## Table of density, mean nearest-neighbour distance and band gap for crystals that contain barium

We calculated the density, mean nearest-neighbour distance and band gap of 7 crystals that contain barium with optB88-vdW in CP2K. The results are collected in the table. Only the chemical formula is needed for the mean atomic mass, so it is not a result of the calculations.

| crystal | structure | density (g/cm³) | mean atomic mass (u) | mean nearest-neighbour distance (Å) | band gap (eV) |
|---|---|---|---|---|---|
| K3Ba | Fm-3m | 1.54 | 63.7 | 4.4669 | 0.000 |
| BaMg2Si2 | I4/mmm | 3.34 | 48.4 | 2.8130 | 0.000 |
| BaSe2 | I4/mmm | 4.90 | 98.4 | 2.7615 | 0.923 |
| BaGeCl4 | P4/nmm | 3.56 | 58.6 | 2.7509 | 3.005 |
| BaSrO2 | P4/mmm | 5.42 | 64.2 | 2.6978 | 2.273 |
| BaTiO3 | P4mm | 5.80 | 46.6 | 2.1008 | 1.728 |
| BaMo2Se2O11 | Cmc2_1 | 4.38 | 41.4 | 1.8300 | 2.247 |

Crystals with a larger band gap mostly have a smaller mean nearest-neighbour distance. The tendency fails for BaGeCl4 and BaTiO3. Although BaGeCl4 has the larger band gap, 3.005 eV against 1.728 eV, its mean nearest-neighbour distance of 2.7509 Å is larger than the 2.1008 Å of BaTiO3. Crystals that contain oxygen, 3 in this table, reach a mean band gap of 2.083 eV. The remaining crystals have a mean of 0.982 eV.